## Crystals of three elements: density, minimum direct gap and mean nearest-neighbour distance from calculations

For 17 crystals of three elements we calculated the density, minimum direct gap and mean nearest-neighbour distance with revPBE+D3 in SIESTA 5.4.2, and the table collects the results. Keep in mind that the mean atomic mass comes from the formula, not from the calculations.

```
crystal	structure	density (g/cm³)	minimum direct gap (eV)	mean nearest-neighbour distance (Å)	mean atomic mass (u)
GeSnO4	I4_1md	6.2	0.362	1.9488	43
In4GeO8	C2/m	6.2	0.987	2.0490	51
ZnSnO2	P4/nmm	6.1	1.407	2.1058	54
SrSnO3	Imma	6.0	1.522	2.1829	51
GaAlN2	R-3m	5.8	2.838	2.0592	31
RbLuSe2	R-3m	5.8	2.781	3.0020	105
ZnCdTe2	P-4m2	5.6	1.098	2.7150	108
Zn3CdSe4	Pm	5.3	1.298	2.4864	78
MgSnO2	P4/nmm	4.8	1.842	2.0974	44
Li2AuCl3	Cmcm	4.7	2.131	2.4630	53
Sr2CaO3	P-3m1	4.5	3.606	2.5138	44
Al2InAs3	P3m1	4.3	0.871	2.4984	66
Zn3CdS4	Pm	4.3	2.120	2.3575	55
MgZnO2	Pmn2_1	4.1	2.004	2.0008	30
CsSbF6	R-3	4.0	4.508	2.1133	46
CaZnO2	P3m1	3.8	1.968	2.0519	34
MgSiN2	I-42d	3.1	3.732	1.8488	20
```

- In general, a larger mean nearest-neighbour distance comes with a higher mean atomic mass in this table, with some exceptions.
- Sr2CaO3 and ZnSnO2 go against the trend. Sr2CaO3 has the larger mean nearest-neighbour distance of the two (2.5138 Å versus 2.1058 Å), but its mean atomic mass of 44 u is lower than the 54 u we get for ZnSnO2.
- Of all the crystals here, RbLuSe2 has the largest mean nearest-neighbour distance, at 3.0020 Å, and MgSiN2 has the smallest, at 1.8488 Å.